# Mean nearest-neighbour distance, density of states near the Fermi level and density across a set of crystals of space group P3m1 that contain silicon

We have now calculated the mean nearest-neighbour distance, density of states near the Fermi level and density for 6 crystals of space group P3m1 that contain silicon, using PBEsol in the unnamed code, and the results are collected in the table.

```
crystal    mean nearest-neighbour distance (Å)  DOS within 0.2 eV of the Fermi level (states/eV per atom)  density (g/cm³)
TiWSiC3                                   1.95                                                        0.4              6.9
Si2Ge3C                                   2.19                                                        0.2              4.4
TiCrSiC3                                  1.91                                                        0.4              4.0
TaSi2C3                                   1.93                                                        0.4              6.5
CoNiRuSi6                                 2.31                                                        0.3              5.3
TiMoSiC3                                  1.95                                                        0.4              4.8
```

The mean nearest-neighbour distance is largest for CoNiRuSi6 and smallest for TiCrSiC3, with values of 2.31 Å and 1.91 Å. Where the density of states near the Fermi level is higher, the mean nearest-neighbour distance is usually smaller. A case that breaks the pattern is CoNiRuSi6 next to Si2Ge3C. Its density of states near the Fermi level is higher, 0.3 states/eV per atom compared with 0.2 states/eV per atom, and still its mean nearest-neighbour distance is larger, 2.31 Å compared with 2.19 Å.

Whether all of these crystals can be made is not something these calculations tell us, and some are known only on paper.